## The mean nearest-neighbour distance, formation energy and elastic constant C13 of crystals of space group P4/mmm

What follows is a table of 8 crystals of space group P4/mmm, each given with its mean nearest-neighbour distance, formation energy and elastic constant C13. None of these figures was measured: they come from calculations with PBEsol, carried out in VASP.

```
crystal    mean nearest-neighbour distance (Å)  formation energy (eV/atom)  C13 (GPa)
NaLaSi2O6                                1.937                       -2.85      174.7
ScH2F                                    1.952                       -1.42        8.6
NbGaPb2O6                                2.109                       -1.95      116.2
TaNbTl2O6                                2.183                       -2.19      105.8
HfTiCO                                   2.186                       -1.78       84.5
VAu3                                     2.763                       -0.04      150.1
TaNbAg2                                  2.768                        0.28      148.8
ZrTaAl2                                  2.872                       -0.32      104.0
```

In this table, the elastic constant C13 and the formation energy show no clear relation to each other. TaNbTl2O6 and ZrTaAl2 have nearly the same elastic constant C13, 105.8 GPa and 104.0 GPa, but clearly different formation energies: -2.19 eV/atom and -0.32 eV/atom. The spread in elastic constant C13 is bounded by ScH2F, at 8.6 GPa, and NaLaSi2O6, at 174.7 GPa.

Calculations of this kind cannot show whether all of these crystals can actually be made, and some of them exist only on paper.